Maximum atomic spin moment, volume per atom and formation energy of crystals that contain antimony

We calculated the maximum atomic spin moment, volume per atom and formation energy of 8 crystals that contain antimony. The method was PBE, and the runs were done in VASP 6.6.1.

```json
[
  {"crystal": "BaLaMn2Sb4", "structure": "I4mm", "max. spin moment of an atom (μB)": 3.63, "volume per atom (Å³)": 28.25, "formation energy (eV/atom)": -0.60},
  {"crystal": "TiMnSb2", "structure": "P-3m1", "max. spin moment of an atom (μB)": 3.32, "volume per atom (Å³)": 21.25, "formation energy (eV/atom)": -0.24},
  {"crystal": "V2AgPd2Sb4", "structure": "I4/mmm", "max. spin moment of an atom (μB)": 2.58, "volume per atom (Å³)": 21.62, "formation energy (eV/atom)": 0.10},
  {"crystal": "Fe4SbAs", "structure": "F-43m", "max. spin moment of an atom (μB)": 2.55, "volume per atom (Å³)": 14.76, "formation energy (eV/atom)": 0.03},
  {"crystal": "CrSb2", "structure": "I4/mcm", "max. spin moment of an atom (μB)": 2.23, "volume per atom (Å³)": 20.48, "formation energy (eV/atom)": 0.15},
  {"crystal": "LuCo3Pt2Sb", "structure": "R-3m", "max. spin moment of an atom (μB)": 1.42, "volume per atom (Å³)": 15.64, "formation energy (eV/atom)": -0.45},
  {"crystal": "TiCoCuSb", "structure": "I4_1/amd", "max. spin moment of an atom (μB)": 1.23, "volume per atom (Å³)": 15.82, "formation energy (eV/atom)": -0.12},
  {"crystal": "Ni8Pb2Sb", "structure": "P4/mmm", "max. spin moment of an atom (μB)": 0.00, "volume per atom (Å³)": 14.34, "formation energy (eV/atom)": 0.10}
]
```

BaLaMn2Sb4 has the largest volume per atom here, 28.25 Å³. Ni8Pb2Sb has the smallest, 14.34 Å³. Put the volume per atom next to the maximum atomic spin moment. Where the volume per atom is larger, the maximum atomic spin moment is mostly larger as well. Compare TiCoCuSb with Fe4SbAs. The volume per atom is 15.82 Å³ for TiCoCuSb and 14.76 Å³ for Fe4SbAs. The maximum atomic spin moment is 1.23 μB for TiCoCuSb and 2.55 μB for Fe4SbAs. So here the trend breaks, since the maximum atomic spin moment of TiCoCuSb is smaller.